For 10 crystals with the rutile structure, the volume per atom, lattice parameter c and formation energy were calculated with PET-OMAD-S using UPET 0.3.1, and the results are given below.

```
crystal	volume per atom (Å³)	c (Å)	formation energy (eV/atom)
Ti2N	12.018	3.0052	-1.4948
MgH2	10.028	3.0056	-0.2086
WS2	18.030	3.2111	-0.5028
NbS2	19.602	3.2614	-0.9650
SiS2	17.165	3.3119	-0.4290
RuPb2	25.598	3.3216	0.3092
GeS2	19.605	3.4324	-0.0865
SnS2	23.217	3.7735	-0.2592
CaCl2	27.710	4.1459	-2.4485
PbBr2	37.462	4.5241	-0.9994
```

As a tendency, the lattice parameter c increases with the volume per atom, so crystals with a larger volume per atom mostly show a larger lattice parameter c. Ti2N and MgH2 break the pattern. The volume per atom is 12.018 Å³ for Ti2N and 10.028 Å³ for MgH2, yet the lattice parameter c of Ti2N, 3.0052 Å, is smaller than the 3.0056 Å of MgH2. The lattice parameter c of PbBr2, 4.5241 Å, is the largest value in the table, and that of Ti2N, 3.0052 Å, is the smallest. For SiS2 3.3119 Å, GeS2 3.4324 Å, SnS2 3.7735 Å, one element goes down its group from crystal to crystal, and each step raises the lattice parameter c.